This table gives calculated density and effective hole mass for 8 crystals that contain selenium. All values come from PBE calculations that we run in VASP 6.6.1.

| crystal | structure | density (g/cm³) | hole mass (mₑ) |
|---|---|---|---|
| MgCd2HgSe4 | Amm2 | 5.423 | 0.132 |
| Zn4TeSe2S | Pm | 4.980 | 0.244 |
| MgZn2CdSe2S2 | Cmm2 | 4.230 | 0.361 |
| Mg2Zn2TeSe2S | Fmm2 | 4.003 | 0.393 |
| CsRbSc2Se4 | C2/m | 4.468 | 0.398 |
| Zn6SeS5 | P3m1 | 4.214 | 0.416 |
| BeCd3SeS3 | P3m1 | 4.511 | 0.423 |
| BaZnSeO | Pm | 5.262 | 0.626 |

We find no clear connection between the effective hole mass and the density of these crystals. At 5.423 g/cm³, the density of MgCd2HgSe4 is the highest density in the table. The lowest density belongs to Mg2Zn2TeSe2S, with 4.003 g/cm³.